For this sheet I ran PBEsol calculations in VASP on 8 crystals of space group P-6 that contain boron. The table gives the resulting density, formation energy and lattice parameter a. I did not calculate the mean atomic mass. It is fixed by the chemical formula alone. Whether all of these crystals can be made is not something these calculations show, and some exist only on paper.

```
crystal   density (g/cm³)  mean atomic mass (u)  formation energy (eV/atom)  a (Å)
Zr6SiSnB            6.772                  78.3                       −0.60  7.442
Hf6SiSnB           12.299                 136.5                       −0.55  7.360
TlPd6BBi           12.471                 118.1                       −0.20  7.161
InPd6BBi           11.627                 108.1                       −0.30  7.124
ZnPd6BBi           11.628                 102.6                       −0.27  7.031
Ti6SiSnB            5.363                  49.4                       −0.58  6.903
Ti6GaSiB            5.003                  44.0                       −0.59  6.804
Fe6SiGeB            7.702                  49.6                       −0.32  6.177
```

In most cases, the crystal with the higher mean atomic mass also has the larger lattice parameter a. Not every pair follows this. For TlPd6BBi the mean atomic mass is 118.1 u and for Zr6SiSnB it is 78.3 u, so TlPd6BBi has the higher mean atomic mass, yet the lattice parameter a of TlPd6BBi, 7.161 Å, is smaller than that of Zr6SiSnB, 7.442 Å.